For 10 films that contain antimony we calculated the density of states near the Fermi level and work function with LDA in VASP 6.6.1, and the results are in the table below. The crystal structures had been relaxed with r2SCAN before these calculations.

```
crystal         crystal structure    film  DOS within 0.2 eV of the Fermi level (states/eV per atom)  work function (eV)
Sc2Sb(101)                 P4/nmm  14.7 Å                                                       1.33               2.937
YScSb(100)                 P4/nmm   8.6 Å                                                       1.26               3.661
ThSb(001)               rock salt  18.9 Å                                                       0.82               3.722
SrCu2Sb2(100)              P4/nmm  11.3 Å                                                       0.32               4.156
LaPd2Sb2(100)              P4/nmm   4.6 Å                                                       0.59               4.496
NiSb2(010)                   Pnnm  15.7 Å                                                       0.49               4.688
MnRhSb(110)          half-Heusler  10.6 Å                                                       0.71               4.694
InNiPdSb(100)              Pmn2_1   7.3 Å                                                       0.44               4.743
NiCuSb2(11-20)              P-3m1   8.1 Å                                                       0.44               4.783
Sb3Te2(11-20)                R-3m  10.5 Å                                                       0.45               4.888
```

The work function ranges from 2.937 eV for Sc2Sb(101) up to 4.888 eV for Sb3Te2(11-20). On the whole, the work function and the density of states near the Fermi level move in opposite directions: a larger work function tends to come with a lower density of states near the Fermi level.

MnRhSb(110) and SrCu2Sb2(100) go the other way. Although the work function of MnRhSb(110) (4.694 eV) is larger than that of SrCu2Sb2(100) (4.156 eV), the density of states near the Fermi level of MnRhSb(110) (0.71 states/eV per atom) is higher than that of SrCu2Sb2(100) (0.32 states/eV per atom). The 3 crystals that contain nickel have a mean work function of 4.738 eV, the others one of 4.079 eV.